Below you will find 8 crystals of three elements. Their longitudinal speed of sound, minimum optical phonon frequency and bulk modulus were computed with CHGNet 0.3.0 in the chgnet package.

| crystal | structure | longitudinal speed of sound (km/s) | min. optical phonon at Γ (cm⁻¹) | bulk modulus (GPa) |
|---|---|---|---|---|
| MgCoF4 | Cmmm | 5.299 | 71 | 68 |
| WMoO6 | P4/mmm | 7.707 | −196 | 199 |
| ZrGeO4 | P2/c | 6.780 | 111 | 159 |
| HfWO5 | Pmma | 6.154 | −34 | 198 |
| Ta3VO8 | P2/m | 4.776 | 54 | 141 |
| BiAsO4 | Cmcm | 3.405 | −102 | 43 |
| CoNiF4 | Cmmm | 4.662 | 59 | 68 |
| MgCuO2 | P3m1 | 5.455 | 68 | 101 |

Crystals with a higher bulk modulus tend to have a higher longitudinal speed of sound as well, though not in every case. Not every pair follows this. For HfWO5 the bulk modulus is 198 GPa and the longitudinal speed of sound is 6.154 km/s. For ZrGeO4 they are 159 GPa and 6.780 km/s. So the higher bulk modulus here comes with the lower longitudinal speed of sound. WMoO6 comes out on top in longitudinal speed of sound, at 7.707 km/s, while BiAsO4 sits at the bottom with 3.405 km/s.

A word on reading the table: frequencies listed as negative are really imaginary. Their presence tells us that this form of the structure is not stable.